Calculated values of density of states near the Fermi level and net spin moment per atom across films with (110) faces

The data set covers 8 films with (110) faces. For each of them the density of states near the Fermi level and net spin moment per atom were calculated in FLEUR MaX-R8.1 with PW91, and the results are listed in the table. The calculations start from crystal structures that had previously been relaxed with PBE.

| crystal | crystal structure | film | DOS within 0.2 eV of the Fermi level (states/eV per atom) | net moment per atom (μB) |
|---|---|---|---|---|
| Fe3Si(110) | Fm-3m | 7.9 Å | 0.9 | 1.478 |
| FeNi(110) | – | 9 Å, Fe at the surface | 0.9 | 1.685 |
| Mn2Fe3Ni5(110) | – | 9 Å, Mn at the surface | 0.8 | 1.878 |
| Al2Fe3Ni5(110) | – | 9 Å, Al at the surface | 0.8 | 0.944 |
| AlFeRh2(110) | – | 8 Å, Fe at the surface | 0.7 | 0.957 |
| MnInNi2(110) | Heusler | 8.6 Å | 0.7 | 1.123 |
| MnNi(110) | P4/mmm | 8.3 Å | 0.6 | 2.194 |
| MnZnPd2(110) | Pmmm | 9.0 Å | 0.4 | 1.106 |

Of all entries, MnNi(110) has the largest net spin moment per atom, at 2.194 μB, while Al2Fe3Ni5(110) has the smallest net spin moment per atom, at 0.944 μB. No clear trend connects the density of states near the Fermi level with the net spin moment per atom here.